All values in this table were calculated with MACE-MPA-0+D3(BJ), using MACE. It covers the change in volume per atom, substitution energy and distance to the site's neighbours of 14 point defects in crystals that contain indium.

| crystal | crystal structure | defect | change in volume (%) | substitution energy (eV) | mean distance to neighbours (Å) |
|---|---|---|---|---|---|
| AlIn3O6 | R3 | Zr-doped, cell of 40 atoms | 3.13 | −0.70 | 2.11 |
| GaInN2 | R3m | Sn-doped, cell of 28 atoms | 2.03 | 1.04 | 2.12 |
| AlGaIn2O6 | Cm | Cd-doped, cell of 30 atoms | −0.41 | 1.83 | 2.17 |
| Sc4InN5 | C2/m | C-doped, cell of 30 atoms | 1.01 | 3.38 | 2.27 |
| Y3InN4 | R-3m | Zr-doped, cell of 32 atoms | −1.16 | 0.04 | 2.31 |
| ScAlInN3 | P-3m1 | O-doped, cell of 48 atoms | 0.04 | −3.06 | 2.33 |
| ScInN2 | R-3m | O-doped, +1.2% biaxial strain in the (0001) plane, cell of 28 atoms | 0.14 | −2.55 | 2.35 |
| Al5InP6 | Cm | Ga-doped, cell of 24 atoms | 0.08 | 0.39 | 2.37 |
| GaInTe2 | P-6m2 | P-doped, cell of 32 atoms | −1.11 | 0.66 | 2.38 |
| Ga2InAsP2 | I-4m2 | S-doped, cell of 30 atoms | −0.65 | −0.54 | 2.47 |
| In3P2N | Pm | Ge-doped, cell of 24 atoms | 5.28 | 0.53 | 2.56 |
| AlGaInP3 | P3m1 | Cd-doped, cell of 36 atoms | 1.34 | 0.82 | 2.56 |
| Al2GaIn2As5 | R3m | Se-doped, cell of 30 atoms | −0.18 | −0.37 | 2.65 |
| GaInTeSe | Cm | Bi-doped, cell of 32 atoms | −0.17 | 0.95 | 2.82 |

No clear relation between the distance to the site's neighbours and the change in volume per atom was found in this table. The change in volume per atom was largest for Ge-doped In3P2N (5.28 %) and smallest for Zr-doped Y3InN4 (−1.16 %). Only neutral defects were considered. The energies given assumed that atoms were exchanged with the pure elements.